Point defects in crystals that contain silicon: substitution energy and density of states near the Fermi level

The table below lists the substitution energy and density of states near the Fermi level of 7 point defects in crystals that contain silicon, all calculated with LDA in CP2K.

| crystal | crystal structure | defect | substitution energy (eV) | DOS within 0.4 eV of the Fermi level (states/eV per atom) |
|---|---|---|---|---|
| CoNi3Si8 | Pmmm | Zn-doped, cell of 24 atoms | 3.3 | 0.29 |
| NiSi2 | I4/mmm | Al-doped, −0.75% biaxial strain in the (001) plane, cell of 24 atoms | 3.0 | 0.30 |
| TiCoNiSi6 | I4mm | Ag-doped, cell of 36 atoms | 2.9 | 0.30 |
| Si5C3 | Pm | As-doped, cell of 32 atoms | 0.8 | 0.17 |
| Si2Ge3Sn | P3m1 | In-doped, cell of 24 atoms | 0.4 | 0.13 |
| SiGe3Sn2 | P3m1 | P-doped, cell of 24 atoms | 0.2 | 0.14 |
| NaAlSi | P4/nmm | Ge-doped, cell of 24 atoms | -0.3 | 0.15 |

Averaged over the 3 crystals that contain nickel, the density of states near the Fermi level is 0.30 states/eV per atom, compared with 0.15 states/eV per atom for the rest. Crystals with a higher substitution energy mostly have a higher density of states near the Fermi level as well, although the trend is not strict. The tendency does not hold for In-doped Si2Ge3Sn and Ge-doped NaAlSi. Although the substitution energy of In-doped Si2Ge3Sn is higher (0.4 eV against -0.3 eV), its density of states near the Fermi level is lower than that of Ge-doped NaAlSi (0.13 states/eV per atom against 0.15 states/eV per atom).